Below are calculated values of the minimum direct gap, minimum optical phonon frequency and mean nearest-neighbour distance for 12 crystals that contain oxygen. The method throughout was PBE, run in the unnamed code.

\begin{tabular}{lrrrr}
\hline
crystal & structure & minimum direct gap (eV) & min. optical phonon at Γ (cm⁻¹) & mean nearest-neighbour distance (Å) \\
\hline
MgAl2O4 & Imma & 4.55 & 222 & 1.86 \\
InCuO2 & R-3m & 0.59 & 122 & 1.94 \\
LaNbO4 & I4\_1/a & 4.23 & 90 & 1.98 \\
GaCuSiO4 & Cc & 1.06 & 84 & 1.71 \\
PbSb2O6 & P-31m & 2.39 & 68 & 2.09 \\
HfGeO4 & P-4m2 & 1.03 & 34 & 1.96 \\
HfTi2Sn3O9 & P4mm & 2.02 & -42 & 2.01 \\
Ba4SrZr5O15 & Cmmm & 3.33 & -66 & 2.28 \\
KNbO3 & P4mm & 2.48 & -117 & 2.10 \\
LuGaO3 & Imm2 & 2.98 & -125 & 2.02 \\
Ca2ScTaO6 & P4/mmm & 2.10 & -137 & 2.12 \\
GaBiO3 & R-3c & 2.53 & -144 & 2.08 \\
\hline
\end{tabular}

- The highest minimum optical phonon frequency in the table belongs to MgAl2O4 (222 cm⁻¹), and the lowest to GaBiO3 (−144 cm⁻¹).
- There is a general tendency in the table for a larger mean nearest-neighbour distance to go with a lower minimum optical phonon frequency, although it does not hold for every pair.
- Ba4SrZr5O15 goes against this: its mean nearest-neighbour distance is larger than that of GaBiO3 (2.28 Å against 2.08 Å), yet its minimum optical phonon frequency is higher (−66 cm⁻¹ against −144 cm⁻¹).

Imaginary phonon frequencies are shown in the table as negative values. Any such value means the structure is unstable in the form given.